# Density and volume per atom of crystals of space group P6_3/mmc

We calculated density and volume per atom for 8 crystals of space group P6_3/mmc with LDA, running VASP 6.6.1. The values follow.

```
crystal  density (g/cm³)  volume per atom (Å³)
LiF                 2.48                   8.7
NaF                 2.52                  13.8
Pt                 21.80                  14.9
WS2                 7.97                  17.2
Hf                 14.18                  20.9
KF                  2.29                  21.1
CdS                 5.27                  22.8
In2Sb               7.65                  25.4
```

No clear link between volume per atom and density appears here. For reference: density equals mean atomic mass divided by volume per atom, times 1.6605 to go from u/Å³ to g/cm³.

Split by whether they contain fluorine, the crystals give mean densities of 2.43 g/cm³ for the 3 that do and 11.37 g/cm³ for the others. For Hf and KF the volumes per atom are nearly equal, 20.9 Å³ and 21.1 Å³, while the densities differ clearly, 14.18 g/cm³ and 2.29 g/cm³. The density shows no steady trend along LiF 2.48 g/cm³, NaF 2.52 g/cm³, KF 2.29 g/cm³, where a single element is replaced by the next one down its group.